Calculated lattice parameter c and volume per atom of crystals of space group P-31m

For 10 crystals of space group P-31m I have computed the lattice parameter c and volume per atom with r2SCAN+SOC, using the unnamed code. The results are collected in the table below. The column of mean atomic masses stands apart from the others: its values follow from the composition alone.

```json
[
  {"crystal": "W2C", "mean atomic mass (u)": 126.6, "c (Å)": 4.749, "volume per atom (Å³)": 12.46},
  {"crystal": "Ta2N", "mean atomic mass (u)": 125.3, "c (Å)": 4.931, "volume per atom (Å³)": 13.27},
  {"crystal": "Ta6CN2", "mean atomic mass (u)": 125.1, "c (Å)": 4.925, "volume per atom (Å³)": 13.42},
  {"crystal": "CaZn5Te6", "mean atomic mass (u)": 94.4, "c (Å)": 6.823, "volume per atom (Å³)": 25.26},
  {"crystal": "MgZn5Te6", "mean atomic mass (u)": 93.1, "c (Å)": 6.640, "volume per atom (Å³)": 24.24},
  {"crystal": "CaZnTe2", "mean atomic mass (u)": 90.2, "c (Å)": 7.085, "volume per atom (Å³)": 28.53},
  {"crystal": "MgZnTe2", "mean atomic mass (u)": 86.2, "c (Å)": 6.692, "volume per atom (Å³)": 25.13},
  {"crystal": "Mg5ZnTe6", "mean atomic mass (u)": 79.4, "c (Å)": 6.811, "volume per atom (Å³)": 25.94},
  {"crystal": "Nb6CN2", "mean atomic mass (u)": 66.4, "c (Å)": 4.975, "volume per atom (Å³)": 13.66},
  {"crystal": "V6CN2", "mean atomic mass (u)": 38.4, "c (Å)": 4.509, "volume per atom (Å³)": 10.49}
]
```

Of the crystals in the table, CaZnTe2 has the largest volume per atom, 28.53 Å³, and V6CN2 the smallest, 10.49 Å³. By and large, lattice parameter c and volume per atom move in the same direction in this table. I note an exception in Ta2N and Ta6CN2. Although Ta2N has a larger lattice parameter c (4.931 Å) than Ta6CN2 (4.925 Å), its volume per atom of 13.27 Å³ is smaller than the 13.42 Å³ found for Ta6CN2. I have separated the 5 crystals that contain tellurium from the rest. Their mean volume per atom is 25.82 Å³, against 12.66 Å³ for the others.